Calculated change in volume per atom, distance to the site's neighbours and maximum gap near the Fermi level of sulfur-doped crystals that contain tellurium

We report the change in volume per atom, distance to the site's neighbours and maximum gap near the Fermi level of 10 sulfur-doped crystals that contain tellurium, calculated at the r2SCAN level with VASP.

```
crystal      crystal structure                     defect  change in volume (%)  mean distance to neighbours (Å)  max. gap near the Fermi level (eV)
Zn4TeSe3                 P-43m  S-doped, cell of 32 atoms                 -2.46                           2.3529                                 1.7
Mg2TeSe                 Pmn2_1  S-doped, cell of 32 atoms                 -2.47                           2.4846                                 2.7
Mg2BeCd2Te5                R3m  S-doped, cell of 30 atoms                 -2.60                           2.5054                                 1.9
MgTe                  wurtzite  S-doped, cell of 36 atoms                 -2.17                           2.5162                                 3.0
MgCdTe2                   P3m1  S-doped, cell of 36 atoms                 -1.88                           2.5739                                 1.5
CdTe               zinc blende  S-doped, cell of 32 atoms                 -1.95                           2.5948                                 1.1
Cd2TeSe                    R3m  S-doped, cell of 28 atoms                 -0.86                           2.5991                                 0.6
GeSn2Te2Se                P3m1  S-doped, cell of 24 atoms                 -1.49                           3.1100                                 0.3
Pb6Te5Se                  P2/m  S-doped, cell of 24 atoms                 -0.64                           3.1543                                 0.9
Rb2Te             antifluorite  S-doped, cell of 24 atoms                 -3.25                           3.5013                                 2.2
```

Crystals with a larger maximum gap near the Fermi level tend to have a smaller change in volume per atom. The trend does not hold for S-doped MgTe and S-doped Mg2BeCd2Te5. Although S-doped MgTe has the larger maximum gap near the Fermi level (3.0 eV versus 1.9 eV), its change in volume per atom of -2.17 % is larger than the -2.60 % of S-doped Mg2BeCd2Te5. The maximum gap near the Fermi level is largest for S-doped MgTe (3.0 eV) and smallest for S-doped GeSn2Te2Se (0.3 eV).